Computed defect formation energy, maximum gap near the Fermi level and maximum shift of a host atom of point defects in crystals that contain aluminium

I ran PBE+D3(BJ) calculations in CP2K for 6 point defects in crystals that contain aluminium, and the table gives the defect formation energy, maximum gap near the Fermi level and maximum shift of a host atom that came out of them.

```
crystal,crystal structure,defect,defect formation energy (eV),max. gap near the Fermi level (eV),max. shift of a host atom (Å)
GaAlAs2,P3m1,"Al interstitial, −0.8% biaxial strain in the (0001) plane, cell of 37 atoms",2.12,0.84,2.541
AlInHgTe4,I-4,"Al-on-In antisite, cell of 35 atoms",-0.20,1.15,0.180
AlSb,zinc blende,"Al interstitial, cell of 55 atoms",2.44,0.86,0.068
Al3Ga3As2P4,Pmm2,"As-on-Al antisite (site 1 of 3), cell of 24 atoms",2.59,0.25,0.134
Al2Ga2BP5,R3m,"P-on-Ga antisite (site 2 of 2), cell of 30 atoms",2.53,0.77,0.195
Al4Se3S,P3m1,"Se vacancy (site 1 of 3), cell of 31 atoms",3.30,0.74,0.235
```

The defect formation energy ranges from −0.20 eV for the Al-on-In antisite in AlInHgTe4 to 3.30 eV for the Se vacancy in Al4Se3S. As a tendency, the defect formation energy falls as the maximum gap near the Fermi level rises in this table. The tendency does not hold for the Al interstitial in AlSb and the Al interstitial in GaAlAs2. The maximum gap near the Fermi level of the Al interstitial in AlSb is 0.86 eV and that of the Al interstitial in GaAlAs2 is 0.84 eV, but the defect formation energy of the Al interstitial in AlSb, 2.44 eV, is higher than the 2.12 eV of the Al interstitial in GaAlAs2. The defects are neutral, and their energies are for atoms exchanged with the pure elements.